**Calculated distance to the site's neighbours and change in volume per atom of point defects in crystals that contain aluminium**

This table gives the distance to the site's neighbours and change in volume per atom of 9 point defects in crystals that contain aluminium. All values were calculated with AM05 using SIESTA.

```
crystal     crystal structure                     defect  mean distance to neighbours (Å)  change in volume (%)
Al3Ga2P5                  R3m                   16.7% Si                           2.2870                  -0.8
Al2Cu               CdI2 type                   5.56% Zn                           2.7221                  -0.5
AlIn2Sb3                I-4m2  S-doped, cell of 30 atoms                           2.7001                  -0.4
Al3PN2                   P3m1                   16.7% Cd                           2.1888                   1.5
ScAl2InAs4               P3m1                     25% Hg                           2.6086                   1.9
Ti2AlC               P6_3/mmc                     25% Sn                           2.9992                   1.9
AlN                  wurtzite  P-doped, cell of 36 atoms                           2.2068                   4.2
AlNi                CsCl type                   12.5% Hf                           2.5694                   4.6
Sr2TaAlO6               Fm-3m                    16.7% S                           2.5412                  28.9
```

I obtain the largest distance to the site's neighbours for Ti2AlC with 25% Sn, with 2.9992 Å, and the smallest for Al3PN2 with 16.7% Cd, with 2.1888 Å. Within this set, the distance to the site's neighbours and the change in volume per atom vary without any evident connection. For AlNi with 12.5% Hf and Sr2TaAlO6 with 16.7% S I obtain nearly equal distances to the site's neighbours (2.5694 Å and 2.5412 Å) but distinctly different changes in volume per atom, namely 4.6 % and 28.9 %.